# Mean nearest-neighbour distance, elastic constant C44 and bulk modulus of crystals that contain boron from calculation

In a series of SevenNet 0.13.0 calculations with SevenNet-l3i5, the mean nearest-neighbour distance, elastic constant C44 and bulk modulus were determined for 13 crystals that contain boron, and the table summarizes the outcome.

```json
[
  {"crystal": "HfB2", "structure": "P6/mmm", "mean nearest-neighbour distance (Å)": 2.0506, "C44 (GPa)": 150.6, "bulk modulus (GPa)": 255.8},
  {"crystal": "CrFeB2", "structure": "I4_1md", "mean nearest-neighbour distance (Å)": 1.9560, "C44 (GPa)": 141.8, "bulk modulus (GPa)": 256.4},
  {"crystal": "Al2GaB3N6", "structure": "P3m1", "mean nearest-neighbour distance (Å)": 1.6730, "C44 (GPa)": 94.2, "bulk modulus (GPa)": 223.3},
  {"crystal": "Nb4BPS2", "structure": "P-3m1", "mean nearest-neighbour distance (Å)": 2.4230, "C44 (GPa)": 89.8, "bulk modulus (GPa)": 144.7},
  {"crystal": "Nb4BPO2", "structure": "P-3m1", "mean nearest-neighbour distance (Å)": 2.3032, "C44 (GPa)": 77.4, "bulk modulus (GPa)": 239.3},
  {"crystal": "ZnPd6BBi", "structure": "P-6", "mean nearest-neighbour distance (Å)": 2.4588, "C44 (GPa)": 46.7, "bulk modulus (GPa)": 139.5},
  {"crystal": "AlB6Sb7", "structure": "R3", "mean nearest-neighbour distance (Å)": 2.3276, "C44 (GPa)": 43.0, "bulk modulus (GPa)": 75.3},
  {"crystal": "MgFeB4", "structure": "P6/mmm", "mean nearest-neighbour distance (Å)": 1.9322, "C44 (GPa)": 35.0, "bulk modulus (GPa)": 237.2},
  {"crystal": "AlBSbAs", "structure": "R3m", "mean nearest-neighbour distance (Å)": 2.2598, "C44 (GPa)": 27.4, "bulk modulus (GPa)": 66.9},
  {"crystal": "CeIr3B", "structure": "Pm-3m", "mean nearest-neighbour distance (Å)": 2.3191, "C44 (GPa)": 20.6, "bulk modulus (GPa)": 197.5},
  {"crystal": "Al2PbB2O7", "structure": "R32", "mean nearest-neighbour distance (Å)": 1.5616, "C44 (GPa)": 14.0, "bulk modulus (GPa)": 95.0},
  {"crystal": "LaZn2B", "structure": "P6_222", "mean nearest-neighbour distance (Å)": 2.3646, "C44 (GPa)": 6.9, "bulk modulus (GPa)": 67.0},
  {"crystal": "LiAuB2C2", "structure": "P-3m1", "mean nearest-neighbour distance (Å)": 1.8850, "C44 (GPa)": 4.3, "bulk modulus (GPa)": 112.5}
]
```

- The calculated bulk modulus reaches its largest value for CrFeB2, namely 256.4 GPa, and its smallest for AlBSbAs, namely 66.9 GPa.
- Crystals with a higher bulk modulus tend to have a higher elastic constant C44 as well, although the trend is not strict.
- One pair that departs from this trend is LiAuB2C2 and AlBSbAs. Although the bulk modulus of LiAuB2C2 is higher (112.5 GPa compared with 66.9 GPa), its elastic constant C44 of 4.3 GPa is lower than the 27.4 GPa found for AlBSbAs.
- Splitting the table into the 4 crystals that contain aluminium and the rest, we obtain mean bulk modulus values of 115.1 GPa and 183.3 GPa, respectively.